## Computed values: longitudinal speed of sound, mean nearest-neighbour distance and transverse speed of sound of crystals of space group P2/m

The table covers 8 crystals of space group P2/m. Its columns give the longitudinal speed of sound, mean nearest-neighbour distance and transverse speed of sound, computed with MACE-MPA-0 in MACE.

| crystal | longitudinal speed of sound (km/s) | mean nearest-neighbour distance (Å) | transverse speed of sound (km/s) |
|---|---|---|---|
| AgAu2Pt | 3.35 | 2.86 | 1.4 |
| CoNi3Sn4 | 4.44 | 2.59 | 2.3 |
| Ta12AlAgPt2 | 4.38 | 2.65 | 2.3 |
| MnFe2Ni3 | 5.76 | 2.52 | 3.2 |
| ZrHf3O8 | 6.44 | 2.10 | 3.5 |
| TiAl8CoNi4 | 7.01 | 2.45 | 3.9 |
| ZrHfTi2N4 | 7.21 | 2.16 | 4.0 |
| MnRhP4 | 7.55 | 2.26 | 4.4 |

AgAu2Pt has the largest mean nearest-neighbour distance in the table, at 2.86 Å. ZrHf3O8 has the smallest mean nearest-neighbour distance, at 2.10 Å. Compare the mean nearest-neighbour distance with the longitudinal speed of sound. In most cases the crystal whose mean nearest-neighbour distance is larger has the lower longitudinal speed of sound. MnRhP4 is an exception. Its mean nearest-neighbour distance is larger than that of ZrHf3O8 (2.26 Å against 2.10 Å). Yet its longitudinal speed of sound is higher: 7.55 km/s against 6.44 km/s.